## Density, maximum zone-centre phonon frequency without LO shift and mean nearest-neighbour distance across a set of crystals of four elements

For 9 crystals of four elements, we calculated the density, maximum zone-centre phonon frequency without LO shift and mean nearest-neighbour distance with MACE-MPA-0, running MACE. Here is what came out.

| crystal | density (g/cm³) | max. phonon at Γ, no LO shift (cm⁻¹) | mean nearest-neighbour distance (Å) |
|---|---|---|---|
| SrAg4CS (P-6m2) | 6.192 | 385 | 2.41 |
| BaZrAl2O6 (Imm2) | 5.546 | 728 | 2.01 |
| SrCaZr2O6 (P4/mmm) | 4.622 | 798 | 2.26 |
| SrTi2SnO6 (P4/mmm) | 5.386 | 684 | 2.13 |
| YTaSi2O8 (I-4) | 6.106 | 823 | 1.75 |
| Mg4CdTe4Se (R-3m) | 5.109 | 256 | 2.94 |
| AlB3As2N2 (P3m1) | 4.315 | 825 | 1.76 |
| ZrHfSiGe (Pmmm) | 8.228 | 300 | 2.73 |
| Cr3Fe3Ni2P2 (P-4m2) | 6.191 | 367 | 2.34 |

Mg4CdTe4Se comes out on top for mean nearest-neighbour distance with 2.94 Å, while YTaSi2O8 sits at the bottom with 1.75 Å. Where the maximum zone-centre phonon frequency without LO shift is higher, the mean nearest-neighbour distance is usually smaller. A case that breaks the pattern is SrAg4CS next to Cr3Fe3Ni2P2. Its maximum zone-centre phonon frequency without LO shift is higher, 385 cm⁻¹ compared with 367 cm⁻¹, and still its mean nearest-neighbour distance is larger, 2.41 Å compared with 2.34 Å.